Table of density of states near the Fermi level and Fermi velocity: crystals that contain tungsten

Logged here are 19 crystals that contain tungsten with their density of states near the Fermi level and Fermi velocity, computed at the r2SCAN level using VASP. Before these calculations, all structures were relaxed with PBEsol. Mean atomic masses are worked out from the formulae alone and are not part of the computed results.

<table>
<tr><th>crystal</th><th>structure</th><th>DOS within 0.2 eV of the Fermi level (states/eV per atom)</th><th>mean atomic mass (u)</th><th>mean Fermi velocity (×10⁵ m/s)</th></tr>
<tr><td>VW3</td><td>Cmmm</td><td>0.45</td><td>150.6</td><td>6.0</td></tr>
<tr><td>MnWC2</td><td>Amm2</td><td>0.40</td><td>65.7</td><td>4.1</td></tr>
<tr><td>W2Mo</td><td>Fmmm</td><td>0.46</td><td>154.5</td><td>7.8</td></tr>
<tr><td>VW2</td><td>Fmmm</td><td>0.54</td><td>139.5</td><td>6.3</td></tr>
<tr><td>HfWCN</td><td>P3m1</td><td>0.36</td><td>97.1</td><td>3.7</td></tr>
<tr><td>NbW</td><td>Cmme</td><td>0.60</td><td>138.4</td><td>6.5</td></tr>
<tr><td>NbWMo</td><td>P3m1</td><td>0.46</td><td>124.2</td><td>8.0</td></tr>
<tr><td>WMo2</td><td>Fmmm</td><td>0.49</td><td>125.2</td><td>8.2</td></tr>
<tr><td>TiWN2</td><td>P-3m1</td><td>0.21</td><td>64.9</td><td>4.2</td></tr>
<tr><td>WMoN</td><td>R3m</td><td>0.51</td><td>97.9</td><td>4.1</td></tr>
<tr><td>NiWMo2</td><td>Cmm2</td><td>0.73</td><td>108.6</td><td>4.8</td></tr>
<tr><td>WMo</td><td>Imma</td><td>0.47</td><td>139.9</td><td>7.6</td></tr>
<tr><td>WP</td><td>I4_1md</td><td>0.49</td><td>107.4</td><td>5.1</td></tr>
<tr><td>WGe2</td><td>I4/mmm</td><td>0.22</td><td>109.7</td><td>4.7</td></tr>
<tr><td>NbW</td><td>P2_1/m</td><td>0.63</td><td>138.4</td><td>6.4</td></tr>
<tr><td>TaWC</td><td>P3m1</td><td>0.32</td><td>125.6</td><td>7.0</td></tr>
<tr><td>AlW2</td><td>Fmmm</td><td>0.49</td><td>131.6</td><td>5.9</td></tr>
<tr><td>VWN2</td><td>Imm2</td><td>0.49</td><td>65.7</td><td>4.1</td></tr>
<tr><td>TaWMo</td><td>Fmm2</td><td>0.45</td><td>153.6</td><td>7.8</td></tr>
</table>

On the whole, crystals with a higher mean atomic mass also have a higher Fermi velocity. The tendency is not without exceptions. It does not hold for VW3 against NbWMo: mean atomic mass 150.6 u against 124.2 u, but Fermi velocity 6.0 ×10⁵ m/s against 8.0 ×10⁵ m/s, so the Fermi velocity of VW3 is lower.

The highest Fermi velocity in the table belongs to WMo2 (8.2 ×10⁵ m/s), and the lowest to HfWCN (3.7 ×10⁵ m/s). Mean Fermi velocity: 4.0 ×10⁵ m/s for the 4 crystals that contain nitrogen, 6.4 ×10⁵ m/s for all the others.